For this part of the report we calculated the substitution energy, change in volume per atom and distance to the site's neighbours of 15 point defects in crystals that contain ruthenium using r2SCAN in the unnamed plane-wave code, and the results are collected in the table.

| crystal | crystal structure | defect | substitution energy (eV) | change in volume (%) | mean distance to neighbours (Å) |
|---|---|---|---|---|---|
| Ba4LaRu3O12 | C2/m | Mn-doped, cell of 40 atoms | -2.923 | -0.4 | 1.930 |
| Ba2TiRuO6 | Fm-3m | Ta-doped, cell of 40 atoms | -0.142 | 1.1 | 1.984 |
| RuB2 | Pmmn | Co-doped, cell of 48 atoms | 1.090 | -0.8 | 2.121 |
| Hf3Ru2 | P6_3/m | Fe-doped, cell of 30 atoms | 0.387 | -1.1 | 2.202 |
| RuO3 | P6_322 | Cl-doped, cell of 24 atoms | 0.878 | 4.2 | 2.313 |
| BaRuO3 | R-3m | S-doped, cell of 30 atoms | 2.418 | 3.2 | 2.319 |
| Ru2B3 | P6_3/mmc | Ga-doped, cell of 40 atoms | 2.075 | 2.7 | 2.333 |
| RuWSi | P-62m | As-doped, cell of 27 atoms | 1.078 | 0.7 | 2.350 |
| Ru2PS2Br | P2_1 | Se-doped, cell of 24 atoms | -0.131 | -1.3 | 2.482 |
| Ta3Ru5B2 | P4/mbm | Ti-doped, cell of 40 atoms | -0.956 | -0.6 | 2.605 |
| Al3Rh2Ru | P4/mmm | In-doped, cell of 24 atoms | 1.893 | 2.2 | 2.653 |
| Al2Ru | Fddd | Ir-doped, cell of 48 atoms | 0.170 | 0.2 | 2.658 |
| NbAlRu2 | Heusler | Ge-doped, cell of 32 atoms | 1.273 | -0.2 | 2.665 |
| VRu | CsCl type | Mo-doped, cell of 32 atoms | 0.937 | 1.1 | 2.750 |
| Ta4Ru3W | I4/mmm | Nb-doped, cell of 32 atoms | 0.227 | 0.0 | 2.761 |

Looking at the distance to the site's neighbours, the two ends are Nb-doped Ta4Ru3W (2.761 Å) and Mn-doped Ba4LaRu3O12 (1.930 Å). In this table we could not see any clear relation between the distance to the site's neighbours and the substitution energy. We split the table into the 3 crystals that contain barium and the others. The mean distance to the site's neighbours is 2.078 Å for the first group and 2.491 Å for the second.